This table holds the calculated densities of states near the Fermi level of 6 crystals that contain carbon. The calculations were done in VASP at the revTPSS level. All calculations start from structures relaxed beforehand with rev-vdW-DF2. The column with the mean atomic mass needs no calculation, since the formula alone determines it.

```
crystal	DOS within 0.2 eV of the Fermi level (states/eV per atom)	mean atomic mass (u)
CrAlC (R-3m)	0.77	30
CrBC (R-3m)	0.66	25
CrPC (R-3m)	0.63	32
SiPbC2 (Pmm2)	0.30	65
Si4Ge4PbC (R3m)	0.23	62
Si3GeSn2C4 (R3m)	0.18	44
```

The mean atomic mass and the density of states near the Fermi level tend to move in opposite directions: where the mean atomic mass is higher, the density of states near the Fermi level is usually lower. This does not hold for SiPbC2 and Si3GeSn2C4. The mean atomic mass of SiPbC2 is higher (65 u against 44 u), but its density of states near the Fermi level of 0.30 states/eV per atom is higher than the 0.18 states/eV per atom of Si3GeSn2C4.

Averaged over the 3 crystals that contain chromium, the density of states near the Fermi level is 0.69 states/eV per atom. For the remaining crystals the mean is 0.24 states/eV per atom. Of all crystals here, Si3GeSn2C4 comes out with the lowest density of states near the Fermi level, 0.18 states/eV per atom. At the other end is CrAlC, with 0.77 states/eV per atom.